Using SIESTA 5.4.2 and PBE, we determined the defect formation energy and density of states near the Fermi level of 12 oxygen vacancies. The table summarizes these results.

<table>
<tr><th>crystal</th><th>crystal structure</th><th>defect</th><th>defect formation energy (eV)</th><th>DOS within 0.4 eV of the Fermi level (states/eV per atom)</th></tr>
<tr><td>LuVFeO4</td><td>R3m</td><td>O vacancy (next to 3 Lu and 1 V), cell of 27 atoms</td><td>6.2</td><td>0.71</td></tr>
<tr><td>MnNi6O8</td><td>Fm-3m</td><td>O vacancy (6-fold site), cell of 29 atoms</td><td>2.1</td><td>0.55</td></tr>
<tr><td>Sr2TiRuO6</td><td>I4/m</td><td>O vacancy (site 2 of 2), cell of 29 atoms</td><td>4.1</td><td>0.54</td></tr>
<tr><td>Ir2RuWO8</td><td>Pmmm</td><td>O vacancy (next to 2 Ir and 1 Ru), cell of 23 atoms</td><td>3.5</td><td>0.50</td></tr>
<tr><td>TiRuO4</td><td>P-42_1m</td><td>O vacancy (next to 2 Ru and 1 Ti), cell of 23 atoms</td><td>3.7</td><td>0.50</td></tr>
<tr><td>IrO2</td><td>P4_2/mnm</td><td>O vacancy, cell of 23 atoms</td><td>2.2</td><td>0.50</td></tr>
<tr><td>Ir3RuO8</td><td>Cmmm</td><td>O vacancy (site 1 of 3), cell of 23 atoms</td><td>3.4</td><td>0.49</td></tr>
<tr><td>Re2PbO6</td><td>R-3m</td><td>O vacancy (site 2 of 3), cell of 26 atoms</td><td>5.2</td><td>0.46</td></tr>
<tr><td>TiIr3O8</td><td>P2/m</td><td>O vacancy (site 2 of 4), cell of 23 atoms</td><td>3.6</td><td>0.44</td></tr>
<tr><td>TiIrO4</td><td>Cmmm</td><td>O vacancy (next to 1 Ir and 2 Ti), cell of 23 atoms</td><td>3.5</td><td>0.43</td></tr>
<tr><td>ReW2O9</td><td>Cmmm</td><td>O vacancy (site 2 of 4), cell of 23 atoms</td><td>4.1</td><td>0.32</td></tr>
<tr><td>ReWO6</td><td>P4/mmm</td><td>O vacancy (next to 2 W), cell of 31 atoms</td><td>4.0</td><td>0.26</td></tr>
</table>

Within this set of crystals, the defect formation energy showed no clear dependence on the density of states near the Fermi level. The calculations placed the O vacancy in LuVFeO4 at the top of the range in defect formation energy, with 6.2 eV, and the O vacancy in MnNi6O8 at the bottom, with 2.1 eV. For the O vacancy in MnNi6O8 and the O vacancy in Sr2TiRuO6, the density of states near the Fermi level was almost equal (0.55 states/eV per atom against 0.54 states/eV per atom), whereas the defect formation energy differed clearly (2.1 eV against 4.1 eV).